**Band gap and formation energy of crystals that contain magnesium**

The following 12 crystals that contain magnesium are listed with their band gap and formation energy, as calculated with PBEsol in the program GPAW 26.7.0. The mean atomic mass requires no calculation beyond the formula, so it is not a computed result.

\begin{tabular}{lrrrr}
\hline
crystal & structure & mean atomic mass (u) & band gap (eV) & formation energy (eV/atom) \\
\hline
Mg2ZnCdTe4 & P-4m2 & 92 & 1.472 & -0.59 \\
MgPbSeS & P3m1 & 86 & 0.951 & -0.76 \\
Mg3ZnTe4 & P-43m & 81 & 1.858 & -0.70 \\
MgZnNi & Imma & 49 & 0.000 & -0.27 \\
MgHfH3 & Cmcm & 41 & 0.000 & -0.23 \\
MgZn6CdO8 & Cm & 41 & 0.750 & -1.54 \\
MgZn4O5 & Imm2 & 37 & 1.000 & -1.69 \\
Mg2Mn3AlS8 & R-3m & 35 & 0.000 & -0.87 \\
MgTiS3 & Cm & 34 & 0.000 & -1.29 \\
Mg4SiGe2SnN8 & P1 & 31 & 2.578 & -0.75 \\
Mg2ZnN2 & I4/mmm & 28 & 0.359 & -0.53 \\
Mg2ZrTiO6 & P4/mmm & 28 & 0.661 & -2.55 \\
\hline
\end{tabular}

No consistent pattern links the band gap to the mean atomic mass in these data.